This table covers 17 films with (101) faces. The columns give surface energy and mean nearest-neighbour distance, calculated with SevenNet-l3i5 using SevenNet.

| crystal | crystal structure | film | surface energy (J/m²) | mean nearest-neighbour distance (Å) |
|---|---|---|---|---|
| Cr3B2(101) | P4/mbm | 8.9 Å | 4.4 | 1.99 |
| CaFe2As2(101) | I4/mmm | 7.3 Å | 0.9 | 2.45 |
| CuBi2(101) | I4/mcm | 11.0 Å | 0.3 | 2.74 |
| Ba3In2O6(101) | I4/mmm | 8.2 Å | 0.6 | 2.27 |
| NiRu(101) | P4/mmm | 4.2 Å | 1.6 | 2.45 |
| CaCo2As2(101) | I4/mmm | 7.5 Å | 0.7 | 2.43 |
| Na4SeS(101) | P4/mmm | 3.8 Å | 0.2 | 2.87 |
| Ca3Cu2Cl2O4(101) | I4/mmm | 7.6 Å | 0.7 | 2.22 |
| MgTaNbO6(101) | P-42_1m | 8.4 Å | 1.0 | 1.92 |
| In2Ni(101) | I4/mcm | 10.5 Å | 0.6 | 2.64 |
| Nd2SbO2(101) | I4/mmm | 3.8 Å | 0.7 | 2.43 |
| CoNiSi4(101) | P4/mmm | 9.2 Å | 1.2 | 2.30 |
| HfTaO4(101) | P4/mmm | 8.6 Å | 0.9 | 2.08 |
| HfO2(101) | P4_2/nmc | 5.8 Å | 1.0 | 2.06 |
| InTe(101) | I4/mcm | 5.5 Å | 0.1 | 2.95 |
| Bi2TeO2(101) | I4/mmm | 11.4 Å | 0.3 | 2.46 |
| W2B(101) | I4/mcm | 9.1 Å | 3.7 | 2.33 |

The surface energy and the mean nearest-neighbour distance tend to move in opposite directions. NiRu(101) and Ca3Cu2Cl2O4(101) go against the tendency. The surface energy is higher for NiRu(101), at 1.6 J/m² against 0.7 J/m². Its mean nearest-neighbour distance is still larger, at 2.45 Å against 2.22 Å.